### Calculated density, volume per atom and formation energy of crystals of space group Amm2 that contain nickel

We calculated the density, volume per atom and formation energy for 12 crystals of space group Amm2 that contain nickel with PBEsol in VASP 6.6.1, and the results are listed below. Unlike the other columns, the mean atomic mass is not calculated from the crystal structure but from the formula alone.

| crystal | mean atomic mass (u) | density (g/cm³) | volume per atom (Å³) | formation energy (eV/atom) |
|---|---|---|---|---|
| Mn2Fe2Ni11Pd | 61 | 9.2 | 11.030 | −0.081 |
| Ni2PtRu3Si3 | 78 | 10.4 | 12.439 | −0.553 |
| Ti2CoNi3Si6 | 42 | 5.1 | 13.582 | −0.519 |
| Ti2Co3Ni | 55 | 7.9 | 11.629 | −0.313 |
| Zr2AlIn2CdNi4 | 79 | 8.1 | 16.182 | −0.306 |
| ZrHf2Al3Ni3 | 78 | 8.5 | 15.329 | −0.662 |
| Hf2Ni8As3P | 77 | 10.2 | 12.601 | −0.634 |
| Ni2Ir4Ge3 | 123 | 15.1 | 13.457 | −0.123 |
| LiNi2Ag3H4 | 45 | 7.7 | 9.710 | 0.053 |
| Al2NiCu2Ag3 | 70 | 8.4 | 13.982 | −0.103 |
| MnFe2Ni2Pd3 | 75 | 9.8 | 12.748 | −0.005 |
| ZrTa5NiGe2 | 133 | 13.3 | 16.639 | −0.326 |

There is a tendency here: a higher mean atomic mass usually goes along with a higher density. Zr2AlIn2CdNi4 and MnFe2Ni2Pd3 go against this. With 79 u, Zr2AlIn2CdNi4 has the higher mean atomic mass (for MnFe2Ni2Pd3 it is 75 u), but the density of Zr2AlIn2CdNi4, 8.1 g/cm³, is lower than that of MnFe2Ni2Pd3, 9.8 g/cm³. You might expect the crystal with heavier atoms to be denser. For Zr2AlIn2CdNi4 and MnFe2Ni2Pd3 it goes the other way, because the atoms of Zr2AlIn2CdNi4 take up more room (16.182 Å³ against 12.748 Å³). Density is simply mean atomic mass divided by volume per atom, so the volume wins here.